# Volume per atom and lattice parameter c calculated for crystals of the WC type that contain palladium

The table gives the volume per atom and lattice parameter c calculated for 7 crystals of the WC type that contain palladium. The calculations were performed with VASP 6.6.1 at the PBEsol level.

\begin{tabular}{lrr}
\hline
crystal & volume per atom (Å³) & c (Å) \\
\hline
FePd & 13.21 & 4.27 \\
NiPd & 12.76 & 4.17 \\
MnPd & 14.49 & 4.23 \\
AgPd & 15.49 & 4.62 \\
AuPd & 15.78 & 4.66 \\
CoPd & 12.75 & 4.19 \\
LiPd & 13.48 & 4.14 \\
\hline
\end{tabular}

A larger lattice parameter c is generally accompanied by a larger volume per atom, although the trend is not strict. An exception is found for CoPd and LiPd. The lattice parameter c of CoPd is larger (4.19 Å against 4.14 Å), yet its volume per atom is smaller (12.75 Å³ against 13.48 Å³). The lattice parameter c ranges from 4.14 Å for LiPd to 4.66 Å for AuPd.